The table below gives the band gap, electron affinity, ionisation energy and mean nearest-neighbour distance of 12 films that contain antimony. All values were obtained from PBE calculations carried out in VASP 6.6.1.

| crystal | crystal structure | film | band gap (eV) | electron affinity (eV) | ionisation energy (eV) | mean nearest-neighbour distance (Å) |
|---|---|---|---|---|---|---|
| Ga5SbAs2P2(11-20) | R3m | 6.1 Å | 0.4 | 4.69 | 5.06 | 2.4348 |
| Li2AgSb(100) | Cmcm | 8.1 Å | 0.5 | 2.99 | 3.45 | 2.7468 |
| Ga2InSb3(010) | Imm2 | 13.5 Å | 0.5 | 4.02 | 4.48 | 2.7117 |
| GaAlSb2(010) | Pmc2_1 | 22.7 Å | 0.5 | 4.03 | 4.58 | 2.6791 |
| In3SbAsP(11-20) | P3m1 | 6.6 Å | 0.6 | 4.36 | 4.91 | 2.6538 |
| NaSb(001) | P2_1/c | 16.7 Å | 0.7 | 2.78 | 3.45 | 3.0639 |
| Al4SbAsP2(11-20) | R3m | 8.1 Å | 0.9 | 4.24 | 5.17 | 2.4209 |
| Ga5Sb4As(100) | Imm2 | 4.3 Å | 1.0 | 3.89 | 4.90 | 2.5688 |
| In2SbAs(100) | Pmn2_1 | 4.5 Å | 1.2 | 3.74 | 4.96 | 2.6877 |
| BiSbO4(010) | Cmmm | 7.4 Å | 1.6 | 4.52 | 6.15 | 2.0630 |
| Al4SbAs2P(11-20) | R3m | 4.1 Å | 1.9 | 3.69 | 5.57 | 2.4063 |
| Li2NbSbO6(11-20) | R-3 | 5.2 Å | 2.4 | 4.13 | 6.58 | 1.9177 |

In general, the band gap tends to be larger where the ionisation energy is higher. This tendency is not without exceptions. Ga5SbAs2P2(11-20) has a higher ionisation energy than NaSb(001) (5.06 eV against 3.45 eV), yet its band gap is smaller (0.4 eV against 0.7 eV). Separating the table into the 4 crystals that contain gallium and the others gives mean band gaps of 0.6 eV and 1.2 eV respectively.